# Reading a table of films that contain aluminium: ionisation energy, electron affinity and minimum direct gap

Consider the following 8 films that contain aluminium. Their ionisation energy, electron affinity and minimum direct gap were calculated using GPAW at the PBEsol+D3(BJ) level, and the results are given in the table. Before these calculations were made, each structure was relaxed using r2SCAN.

| crystal | crystal structure | film | ionisation energy (eV) | electron affinity (eV) | minimum direct gap (eV) |
|---|---|---|---|---|---|
| Al2GaAs2P(11-20) | P3m1 | 5.9 Å | 5.42 | 5.014 | 0.5 |
| Al3As2P(100) | I-4m2 | 6.0 Å | 5.32 | 5.005 | 0.5 |
| Al3GaIn2As3P3(010) | Cm | 6.1 Å | 5.29 | 4.754 | 0.6 |
| Al2SbAs(11-20) | R3m | 10.5 Å | 5.02 | 4.486 | 1.0 |
| Al4GaP5(100) | Imm2 | 7.8 Å | 5.69 | 4.317 | 1.4 |
| AlInSbP(11-20) | R3m | 4.3 Å | 5.25 | 3.544 | 1.8 |
| AlN(10-10) | P6_3/mmc | 8.6 Å | 4.82 | 2.896 | 1.9 |
| AlBN2(11-20) | P3m1 | 7.1 Å | 5.02 | 2.474 | 2.6 |

Of the crystals listed, 4 contain arsenic. Their mean minimum direct gap is 0.7 eV, against 1.9 eV for the others. Crystals with a larger electron affinity tend, on the whole, to have a smaller minimum direct gap.